# Table: shear modulus, formation energy, elastic constant C44 and density of crystals that contain nitrogen

Calculations with PET-OMAD-S in UPET 0.3.1 gave the shear modulus, formation energy, elastic constant C44 and density listed here. The table holds 14 crystals that contain nitrogen.

```
crystal	structure	shear modulus (GPa)	formation energy (eV/atom)	C44 (GPa)	density (g/cm³)
NaYZnN2	I4mm	41.9	-0.6381	22.1	4.582
YSc6N7	R-3m	157.3	-2.0461	158.1	4.679
GaBN2	R3m	135.8	-0.5929	137.3	5.259
AlMoN2	P3m1	43.0	-0.7885	18.3	5.687
Y2Sc2InN5	R3m	111.3	-1.5191	99.4	5.938
Ga4InAs2N3	R3m	39.0	-0.1276	39.8	5.951
Sc4In3N7	R3m	115.3	-1.1095	97.9	6.285
GaIn2N3	P3m1	59.2	-0.1454	49.7	6.683
YZrN2	R-3m	142.2	-1.9638	159.6	6.742
GeSn5N8	F-43m	107.3	0.0578	135.9	7.305
Zr2HfCN2	P3m1	147.7	-1.6808	176.3	9.281
Ta2Nb2VN5	P-6m2	201.9	-1.3343	188.3	10.842
Ta2V2CN3	P-6m2	160.5	-0.9999	207.9	11.044
ZrTa2N3	P-62m	162.6	-1.4360	182.8	11.835
```

- The elastic constant C44 ranges from 18.3 GPa for AlMoN2 to 207.9 GPa for Ta2V2CN3.
- Sort the crystals by elastic constant C44. The shear modulus then mostly rises along the list. So a higher elastic constant C44 tends to go with a higher shear modulus.
- Compare Ga4InAs2N3 with AlMoN2. Ga4InAs2N3 has the higher elastic constant C44: 39.8 GPa against 18.3 GPa. Its shear modulus is lower, though: 39.0 GPa against 43.0 GPa.